# Computed work function and density of states near the Fermi level for films with (10-10) faces

The work function and density of states near the Fermi level shown here for 8 films with (10-10) faces were not measured but calculated, with RPBE as implemented in GPAW 26.7.0. Before these calculations, the structures were relaxed with PBE.

| crystal | crystal structure | film | work function (eV) | DOS within 0.2 eV of the Fermi level (states/eV per atom) |
|---|---|---|---|---|
| TiS(10-10) | – | 8 Å, S at the surface | 3.749 | 1.18 |
| Co(10-10) | P6_3/mmc | 8.6 Å | 4.655 | 0.98 |
| Ti3TeS2(10-10) | – | 8 Å, Te at the surface | 3.875 | 0.94 |
| NiAuSn2(10-10) | P-3m1 | 10.8 Å | 4.205 | 0.60 |
| Ti2CN(10-10) | P-3m1 | 10.4 Å | 2.826 | 0.57 |
| Hf4PtSi3(10-10) | – | 13 Å, Pt at the surface | 4.017 | 0.52 |
| TiWN2(10-10) | P-3m1 | 9.9 Å | 3.755 | 0.38 |
| HfSi(10-10) | – | 13 Å, Si at the surface | 4.376 | 0.26 |

Of the crystals in the table, Co(10-10) had the largest work function, at 4.655 eV, and Ti2CN(10-10) the smallest, at 2.826 eV. Within this set of crystals, the work function and the density of states near the Fermi level showed no clear connection. The work function was almost equal for TiS(10-10) (3.749 eV) and TiWN2(10-10) (3.755 eV), whereas the density of states near the Fermi level was 1.18 states/eV per atom for the former and 0.38 states/eV per atom for the latter.